What follows is a table of volumes per atom for 10 crystals that contain calcium, computed with PET-OMat-S in UPET. Keep in mind that the mean atomic mass is simply worked out from the formula.

```json
[
  {"crystal": "CaTiO3", "structure": "Amm2", "mean atomic mass (u)": 27, "volume per atom (Å³)": 12.0},
  {"crystal": "CaVO3", "structure": "cubic perovskite", "mean atomic mass (u)": 28, "volume per atom (Å³)": 11.4},
  {"crystal": "CaTi2O4", "structure": "Cmcm", "mean atomic mass (u)": 29, "volume per atom (Å³)": 10.9},
  {"crystal": "SrCaMg4", "structure": "P6_3mc", "mean atomic mass (u)": 37, "volume per atom (Å³)": 29.7},
  {"crystal": "CaTi2S4", "structure": "C2/m", "mean atomic mass (u)": 38, "volume per atom (Å³)": 20.4},
  {"crystal": "CaBe2As2", "structure": "P-3m1", "mean atomic mass (u)": 42, "volume per atom (Å³)": 17.9},
  {"crystal": "CaFeAsF", "structure": "P4/nmm", "mean atomic mass (u)": 47, "volume per atom (Å³)": 15.9},
  {"crystal": "Ca2ZrSnS6", "structure": "P2_1/c", "mean atomic mass (u)": 48, "volume per atom (Å³)": 22.6},
  {"crystal": "CaHfZnIr", "structure": "F-43m", "mean atomic mass (u)": 119, "volume per atom (Å³)": 19.1},
  {"crystal": "CaPb2", "structure": "P6_3/mmc", "mean atomic mass (u)": 151, "volume per atom (Å³)": 32.8}
]
```

For CaTi2O4 the volume per atom is 10.9 Å³, the smallest in the set, whereas CaPb2 reaches 32.8 Å³, the largest. Mostly, the crystals with a higher mean atomic mass also show a larger volume per atom. An exception shows up with CaFeAsF, whose mean atomic mass of 47 u is higher than that of SrCaMg4 (37 u). Its volume per atom, 15.9 Å³, is nonetheless smaller than the 29.7 Å³ of SrCaMg4. CaTi2O4 and CaTiO3 break the pattern as well. The mean atomic mass of CaTi2O4 is higher, at 29 u compared with 27 u, but its volume per atom (10.9 Å³) is smaller than that of CaTiO3 (12.0 Å³). The 3 crystals that contain oxygen have a mean volume per atom of 11.4 Å³, the others one of 22.6 Å³.